The table listed the band gap and electron affinity of 15 films that contain magnesium, calculated with PBE in GPAW 26.7.0.

```
crystal,crystal structure,film,band gap (eV),electron affinity (eV)
Mg3Br4F2(100),I4/mmm,7.8 Å,3.881,3.45
Mg2SO(110),P4/mmm,9.7 Å,3.100,2.61
Mg2ZnCdO4(11-20),P3m1,6.7 Å,1.732,4.02
Mg2SeS(11-20),P3m1,12.5 Å,2.999,3.33
CsMgHCl2(11-20),–,"7 Å, H at the surface",4.175,1.18
MgSiO3(001),–,"7 Å, O at the surface",3.278,3.37
MgZnO2(11-20),R-3m,6.1 Å,1.042,3.89
MgZnSeS(11-20),P3m1,8.1 Å,2.588,3.52
MgZn2O3(010),Cmc2_1,17.0 Å,1.577,4.74
Na4MgTe2Cl2(100),I4/mmm,5.9 Å,2.035,2.70
MgZnSe2(11-20),R3m,4.1 Å,2.727,3.39
MgCdSeS(11-20),P3m1,8.4 Å,2.126,3.94
MgCd2SeS2(11-20),P3m1,8.4 Å,1.962,4.16
MgZnTe2(11-20),P3m1,8.9 Å,2.217,3.39
MgZn2SeS2(100),I-4m2,4.0 Å,2.654,3.29
```

Of the crystals listed, MgZn2O3(010) had the largest electron affinity, 4.74 eV, and CsMgHCl2(11-20) had the smallest electron affinity, 1.18 eV. A larger electron affinity mostly went together with a smaller band gap. An exception was Mg3Br4F2(100): its electron affinity of 3.45 eV was larger than the 2.70 eV of Na4MgTe2Cl2(100), yet its band gap, 3.881 eV, was larger than that of Na4MgTe2Cl2(100), 2.035 eV. The 3 crystals that contain cadmium had a mean electron affinity of 4.04 eV, the others a mean of 3.24 eV.